Calculated density of states near the Fermi level, distance to the site's neighbours, change in volume per atom and substitution energy of silver-doped crystals

For 6 silver-doped crystals, we calculated the density of states near the Fermi level, distance to the site's neighbours, change in volume per atom and substitution energy with PBE, using GPAW, and the results are collected in the table below.

| crystal | crystal structure | defect | DOS within 0.4 eV of the Fermi level (states/eV per atom) | mean distance to neighbours (Å) | change in volume (%) | substitution energy (eV) |
|---|---|---|---|---|---|---|
| CuAu | P4/mmm | Ag-doped, cell of 32 atoms | 0.3 | 2.839 | 1.282 | 0.203 |
| ZnAl4Cu | I422 | Ag-doped, cell of 24 atoms | 0.3 | 2.709 | 2.405 | 0.529 |
| Li3Au | Fm-3m | Ag-doped, cell of 32 atoms | 0.3 | 2.780 | 0.831 | 1.010 |
| CoSi2 | fluorite | Ag-doped, cell of 24 atoms | 0.3 | 2.531 | 3.896 | 2.852 |
| HfTiSi2 | Pmc2_1 | Ag-doped, cell of 32 atoms | 0.4 | 2.782 | 0.994 | 3.042 |
| CoNiSi4 | P4/mmm | Ag-doped, cell of 24 atoms | 0.2 | 2.515 | 4.204 | 3.172 |

Crystals with a larger distance to the site's neighbours tend to have a smaller change in volume per atom. An exception is Ag-doped CuAu: its distance to the site's neighbours is larger than that of Ag-doped Li3Au (2.839 Å against 2.780 Å), yet its change in volume per atom is larger (1.282 % against 0.831 %). Of the entries, 3 crystals contain silicon, and their mean distance to the site's neighbours is 2.609 Å, whereas the remaining crystals average 2.776 Å. The largest distance to the site's neighbours in the table belongs to Ag-doped CuAu (2.839 Å), and the smallest belongs to Ag-doped CoNiSi4 (2.515 Å). All defects considered are neutral, with energies given for atoms exchanged with the pure elements.